Table of work function and density of states near the Fermi level for films that contain silicon

The work function and density of states near the Fermi level given here for 6 films that contain silicon are results of PBEsol calculations run in SIESTA. The crystal structures had been relaxed beforehand with a different method, PBE.

```
crystal        crystal structure    film  work function (eV)  DOS within 0.2 eV of the Fermi level (states/eV per atom)
WSi2(101)                 I4/mmm   6.0 Å                4.97                                                      0.653
TaSiC2(10-10)             P6_3mc  11.1 Å                3.81                                                      0.286
RhSi(010)                 P2_1/c   9.2 Å                4.56                                                      0.300
Pd2SiGe(100)                Pmma   9.8 Å                4.68                                                      0.239
CoSi2(111)              fluorite   9.3 Å                5.14                                                      0.716
SiC(10-10)             NiAs type   7.5 Å                5.97                                                      0.444
```

In general, the work function is larger where the density of states near the Fermi level is higher. The tendency does not hold for WSi2(101) and SiC(10-10). Although WSi2(101) has a higher density of states near the Fermi level, 0.653 states/eV per atom against 0.444 states/eV per atom, its work function of 4.97 eV is smaller than the 5.97 eV of SiC(10-10). Among these crystals, the work function is largest for SiC(10-10) (5.97 eV) and smallest for TaSiC2(10-10) (3.81 eV).